A table of density and mean nearest-neighbour distance for crystals of space group P-3m1

The density and mean nearest-neighbour distance shown for these 12 crystals of space group P-3m1 are calculated values, obtained with PET-OMat-S in UPET. The mean atomic mass is not a calculated result. It follows directly from the chemical formula.

| crystal | density (g/cm³) | mean nearest-neighbour distance (Å) | mean atomic mass (u) |
|---|---|---|---|
| InAg | 8.469 | 2.975 | 111 |
| MnCdTe2 | 6.551 | 2.951 | 106 |
| In3Pd2 | 8.890 | 2.778 | 111 |
| GeSn2 | 5.309 | 2.702 | 103 |
| RuMo | 10.984 | 2.681 | 99 |
| Ge3Sn | 5.170 | 2.542 | 84 |
| AlGa2Co2 | 6.863 | 2.430 | 57 |
| Si5Ge | 2.821 | 2.378 | 36 |
| Na2VF6 | 2.988 | 2.001 | 23 |
| SrGa2H2 | 4.802 | 1.891 | 46 |
| Ta2N3 | 12.749 | 1.865 | 81 |
| SiC2 | 3.119 | 1.633 | 17 |

The largest mean nearest-neighbour distance in the table belongs to InAg, at 2.975 Å, and the smallest mean nearest-neighbour distance to SiC2, at 1.633 Å. As a rule, though not without exceptions, the mean nearest-neighbour distance is larger where the mean atomic mass is higher. Ta2N3 and Si5Ge do not fit the pattern. The mean atomic mass of Ta2N3, 81 u, is higher than that of Si5Ge, 36 u, but its mean nearest-neighbour distance is smaller: 1.865 Å versus 2.378 Å.